The table below lists the maximum shift of a host atom, maximum gap near the Fermi level, maximum atomic spin moment and outward shift of the neighbours of 14 magnesium vacancies in crystals that contain oxygen, all calculated with PBEsol in VASP 6.6.1.

| crystal | crystal structure | defect | max. shift of a host atom (Å) | max. gap near the Fermi level (eV) | max. spin moment of an atom (μB) | mean outward shift of neighbours (Å) |
|---|---|---|---|---|---|---|
| Mg2ZnO3 | Pmmm | Mg vacancy (site 1 of 3), cell of 47 atoms | 0.139 | 2.60 | 0.00 | 0.13 |
| Mg2P2O7 | C2/m | Mg vacancy, cell of 32 atoms | 0.764 | 5.60 | 0.18 | 0.38 |
| Mg6ZnCdO8 | P2/m | Mg vacancy (site 4 of 4), cell of 31 atoms | 0.123 | 2.61 | 0.19 | 0.11 |
| Mg3ZnO4 | C2/m | Mg vacancy (site 1 of 2), cell of 31 atoms | 0.192 | 3.28 | 0.20 | 0.15 |
| Mg3B2O6 | Pnnm | Mg vacancy (site 1 of 2), cell of 43 atoms | 0.164 | 5.09 | 0.21 | 0.13 |
| Mg5CdO6 | C2/m | Mg vacancy (site 2 of 3), cell of 23 atoms | 0.162 | 2.99 | 0.22 | 0.15 |
| Mg2SiO4 | spinel | Mg vacancy, cell of 27 atoms | 0.137 | 4.58 | 0.24 | 0.09 |
| MgZn2O3 | Cm | Mg vacancy (site 2 of 2), cell of 35 atoms | 0.224 | 1.49 | 0.24 | 0.20 |
| Mg2Zn2CdO5 | Cm | Mg vacancy (site 2 of 2), cell of 29 atoms | 0.259 | 1.20 | 0.26 | 0.22 |
| Mg2GeSnO6 | R3 | Mg vacancy (site 1 of 2), cell of 39 atoms | 0.269 | 2.21 | 0.27 | 0.14 |
| Mg5ZnO6 | P31m | Mg vacancy (site 2 of 2), cell of 35 atoms | 0.346 | 2.77 | 0.29 | 0.26 |
| MgGeO3 | Cmcm | Mg vacancy, cell of 29 atoms | 0.182 | 2.61 | 0.31 | 0.06 |
| MgScGaO4 | Imma | Mg vacancy, cell of 27 atoms | 0.194 | 2.80 | 0.41 | 0.15 |
| Mg2TiO4 | Imma | Mg vacancy (4-fold site), cell of 27 atoms | 0.193 | 2.01 | 0.42 | 0.14 |

If you sort the table by outward shift of the neighbours, you will find that a larger outward shift of the neighbours generally means a larger maximum shift of a host atom. One exception is worth pointing out: the Mg vacancy in Mg2ZnO3 has a larger outward shift of the neighbours than the Mg vacancy in MgGeO3 (0.13 Å against 0.06 Å), but its maximum shift of a host atom is smaller, 0.139 Å compared with 0.182 Å. The outward shift of the neighbours is largest for the Mg vacancy in Mg2P2O7 (0.38 Å) and smallest for the Mg vacancy in MgGeO3 (0.06 Å).